The table lists the density, volume per atom and formation energy of 12 crystals that contain silicon, calculated with PBE+D3(BJ) in GPAW. The column of mean atomic mass is derived from the formula and is not a result of the calculations.

| crystal | structure | density (g/cm³) | mean atomic mass (u) | volume per atom (Å³) | formation energy (eV/atom) |
|---|---|---|---|---|---|
| ZnSiN2 | P-6m2 | 4.38 | 30.37 | 11.5 | 0.3931 |
| SiS2 | Pa-3 | 3.33 | 30.74 | 15.3 | -0.3599 |
| CaSi2 | P6/mmm | 2.71 | 32.08 | 19.7 | -0.3713 |
| SiSn3S8 | C2/m | 4.17 | 53.39 | 21.3 | -0.5682 |
| SiSn3S8 | P-3m1 | 4.17 | 53.39 | 21.3 | -0.5412 |
| SiGeSe2S2 | P2_1/m | 4.43 | 53.80 | 20.2 | -0.3760 |
| SiSnSe4 | P-3m1 | 5.53 | 77.11 | 23.2 | -0.3160 |
| WSi2 | I4/mmm | 10.00 | 80.00 | 13.3 | -0.4660 |
| SiSn3Se8 | P-3m1 | 5.79 | 84.67 | 24.3 | -0.3331 |
| SiSn4Se10 | P-3m1 | 5.83 | 86.18 | 24.5 | -0.3397 |
| HfSiSe | P4/nmm | 8.94 | 95.18 | 17.7 | -1.0971 |
| SiSn3Te8 | P-3m1 | 6.76 | 117.08 | 28.7 | -0.0925 |

The density ranges from 2.71 g/cm³ for CaSi2 to 10.00 g/cm³ for WSi2. In most cases, a crystal whose mean atomic mass is higher also has a higher density. CaSi2 and ZnSiN2 run against this tendency. CaSi2 has the higher mean atomic mass, 32.08 u against 30.37 u, but its density, 2.71 g/cm³, is lower than the 4.38 g/cm³ of ZnSiN2. The lower density of CaSi2 comes from the room its atoms occupy (19.7 Å³ per atom, against 11.5 Å³ for ZnSiN2). Its mean atomic mass is higher, but density is mean atomic mass divided by volume per atom, and here the volume ratio is the greater. Averaged over the 4 crystals that contain sulfur, the density is 4.03 g/cm³. Averaged over the others, it is 6.24 g/cm³. Along SiSn3S8 (P-3m1) 4.17 g/cm³, SiSn3Se8 5.79 g/cm³, SiSn3Te8 6.76 g/cm³, the density grows at each step as one element is replaced by the next in its group.